**The work function and density of states near the Fermi level of films that contain nickel**

The table below lists the calculated work function and density of states near the Fermi level of 12 films that contain nickel. All values were obtained with LDA in CP2K 2026.2. The crystal structures used here had previously been relaxed with PBEsol.

```
crystal          crystal structure    film  work function (eV)  DOS within 0.2 eV of the Fermi level (states/eV per atom)
ZnNiSn2(11-20)               P-3m1   6.2 Å                4.68                                                      0.591
TlNi2S2(101)                I4/mmm   7.1 Å                4.91                                                      0.942
CoNiSi4(11-20)                R-3m   7.5 Å                5.15                                                      0.437
CoNiSi2(110)                  Pmm2   6.5 Å                5.04                                                      0.610
AlNi3(311)              Cu3Au type   6.4 Å                4.68                                                      1.143
Ni2SiGe(100)                  P2_1  13.8 Å                4.64                                                      0.400
LaNi2SiGe(110)                I4mm   6.2 Å                3.91                                                      0.650
Ni2Ge(010)                    Pnma   7.6 Å                4.88                                                      0.635
NiSi2(111)                fluorite  12.4 Å                4.65                                                      0.314
MnNi2Sb(110)               Heusler   8.4 Å                4.45                                                      0.647
Co2NiSi6(11-20)              P-3m1   7.5 Å                5.17                                                      0.536
Ni2P(10-10)                  P-62m   5.0 Å                5.06                                                      0.567
```

No consistent connection between work function and density of states near the Fermi level can be read from these values. Similar work functions of 4.68 eV and 4.65 eV conceal a clear difference in density of states near the Fermi level between AlNi3(311) and NiSi2(111): 1.143 states/eV per atom compared with 0.314 states/eV per atom.